Calculated longitudinal speed of sound, Debye temperature, elastic constant C33 and density of states near the Fermi level of crystals of two elements

All longitudinal speed of sound, Debye temperature, elastic constant C33 and density of states near the Fermi level values for the 13 crystals of two elements below were calculated in VASP at the PBEsol level.

| crystal | structure | longitudinal speed of sound (km/s) | elastic Debye temperature (K) | C33 (GPa) | DOS within 0.2 eV of the Fermi level (states/eV per atom) |
|---|---|---|---|---|---|
| Si7C | P-4m2 | 8.8 | 655.1 | 183 | 0.057 |
| Co2Cu | P-3m1 | 5.9 | 475.3 | 365 | 0.757 |
| CoCu | WC type | 5.6 | 420.7 | 330 | 1.060 |
| TiPd | P4/mmm | 5.6 | 377.3 | 277 | 1.162 |
| W3Mo | P4/mmm | 5.5 | 391.7 | 536 | 0.527 |
| TaMo | P4/nmm | 5.2 | 354.2 | 375 | 0.600 |
| Ti2O3 | P-3m1 | 5.0 | 434.6 | 24 | 0.412 |
| CdCu5 | P6/mmm | 4.6 | 324.4 | 225 | 0.340 |
| Ge5Sn | I-4m2 | 4.6 | 303.4 | 100 | 0.048 |
| Cu2Sb | P4/nmm | 4.4 | 295.7 | 192 | 0.292 |
| YTe | WC type | 4.3 | 267.1 | 143 | 1.321 |
| Ag2H | CdI2 type | 3.9 | 218.0 | 183 | 0.138 |
| PtPb | NiAs type | 3.2 | 181.7 | 243 | 0.487 |

At one end of the range stands Si7C, whose longitudinal speed of sound of 8.8 km/s is the highest in the table, and at the other end PtPb, with 3.2 km/s. In general, a higher longitudinal speed of sound goes along with a higher Debye temperature in this set. The tendency does not hold for every pair. TiPd has the higher longitudinal speed of sound (5.6 km/s against 5.0 km/s for Ti2O3), yet its Debye temperature of 377.3 K is lower than that of Ti2O3, at 434.6 K.